Band gap and formation energy of crystals of space group Fm-3m

To get a feel for how such data can be read, we start from a table of 9 crystals of space group Fm-3m. Their band gap and formation energy were calculated with LDA in SIESTA 5.4.2.

```json
[
  {"crystal": "Sr2TaInO6", "band gap (eV)": 4.36, "formation energy (eV/atom)": -3.10},
  {"crystal": "Sr2NbInO6", "band gap (eV)": 3.69, "formation energy (eV/atom)": -3.02},
  {"crystal": "Cs2CdPbF6", "band gap (eV)": 3.60, "formation energy (eV/atom)": -2.79},
  {"crystal": "Ba2MgWO6", "band gap (eV)": 2.84, "formation energy (eV/atom)": -3.35},
  {"crystal": "Sr2VInO6", "band gap (eV)": 1.71, "formation energy (eV/atom)": -2.88},
  {"crystal": "Cs2CdHgCl6", "band gap (eV)": 0.57, "formation energy (eV/atom)": -1.64},
  {"crystal": "Nb3Ru", "band gap (eV)": 0.00, "formation energy (eV/atom)": -0.21},
  {"crystal": "AgW3", "band gap (eV)": 0.00, "formation energy (eV/atom)": 0.66},
  {"crystal": "SrIrPb2O6", "band gap (eV)": 0.00, "formation energy (eV/atom)": -1.65}
]
```

If we sort the table by formation energy, AgW3 comes out on top with 0.66 eV/atom, and Ba2MgWO6 sits at the bottom with -3.35 eV/atom. In most cases, the crystal with the larger band gap of a pair is also the one whose formation energy is lower, so one property tends to fall as the other rises. The comparison of Sr2NbInO6 with Ba2MgWO6 goes against the trend. Although Sr2NbInO6 has the larger band gap of the two, 3.69 eV rather than 2.84 eV, its formation energy is higher: -3.02 eV/atom against -3.35 eV/atom. If we follow one element down its group while keeping everything else fixed, as in Sr2VInO6 -2.88 eV/atom, Sr2NbInO6 -3.02 eV/atom, Sr2TaInO6 -3.10 eV/atom, the formation energy goes down at each step. The mean formation energy is -2.80 eV/atom for the 5 crystals that contain oxygen and -0.99 eV/atom for the crystals that remain.

As a rule, band gaps from LDA come out smaller than measured values.